A table of entropy at 298 K, elastic constant C11, Debye temperature and elastic constant C33 for crystals of space group P6_3/mmc

For this exercise we took 12 crystals of space group P6_3/mmc and calculated their entropy at 298 K, elastic constant C11, Debye temperature and elastic constant C33 with PBEsol, using Quantum ESPRESSO. The results are in the table.

| crystal | entropy at 298 K (J/(K·mol of atoms)) | C11 (GPa) | elastic Debye temperature (K) | C33 (GPa) |
|---|---|---|---|---|
| La | 58.0 | 56 | 169.33 | 63.0 |
| RbAuTe | 52.8 | 82 | 149.36 | 29.9 |
| BaNa2 | 50.8 | 17 | 150.01 | 18.0 |
| Au | 47.9 | 227 | 157.16 | 226.8 |
| Na3Sb | 42.7 | 43 | 231.62 | 48.1 |
| Ag | 41.4 | 181 | 239.62 | 190.7 |
| Na3P | 36.2 | 51 | 337.73 | 62.0 |
| KNbS2 | 25.9 | 148 | 426.14 | 167.0 |
| NaNbS2 | 24.1 | 173 | 446.46 | 143.6 |
| LiNbS2 | 21.0 | 205 | 498.37 | 135.2 |
| Si | 19.8 | 186 | 620.21 | 211.5 |
| KNbO2 | 18.5 | 324 | 601.43 | 298.8 |

Next we compared the elastic constant C33 with the elastic constant C11. Crystals with a higher elastic constant C33 mostly had a higher elastic constant C11 as well, though not in every case. The trend did not hold for every pair. Ag had the higher elastic constant C33 (190.7 GPa against 135.2 GPa), yet its elastic constant C11 (181 GPa) was lower than that of LiNbS2 (205 GPa). The elastic constant C11 was highest for KNbO2 at 324 GPa and lowest for BaNa2 at 17 GPa.